Crystals of space group P4mm that contain palladium: lattice parameter a, density of states near the Fermi level and formation energy

The table gives calculated values of the lattice parameter a, density of states near the Fermi level and formation energy for 6 crystals of space group P4mm that contain palladium. The calculations were done in SIESTA with PBE. The column with the mean atomic mass follows from the formula alone and is not a calculated result.

```
crystal     mean atomic mass (u)  a (Å)  DOS within 0.2 eV of the Fermi level (states/eV per atom)  formation energy (eV/atom)
YPd3Ge                      96.2   4.07                                                      0.562                      -0.729
MnFeNi3Pd3                  75.8   3.78                                                      0.686                      -0.122
NiPdSiGe                    66.5   3.32                                                      0.313                      -0.291
NiPdSi2                     55.3   3.25                                                      0.306                      -0.422
Al3CuPd3Pt                  82.4   3.07                                                      0.369                      -0.766
Fe3PdPt                     93.8   2.75                                                      0.718                      -0.125
```

YPd3Ge has the largest lattice parameter a in the table (4.07 Å), while the smallest lattice parameter a belongs to Fe3PdPt (2.75 Å). For this set of crystals, the lattice parameter a does not follow the density of states near the Fermi level in any obvious way.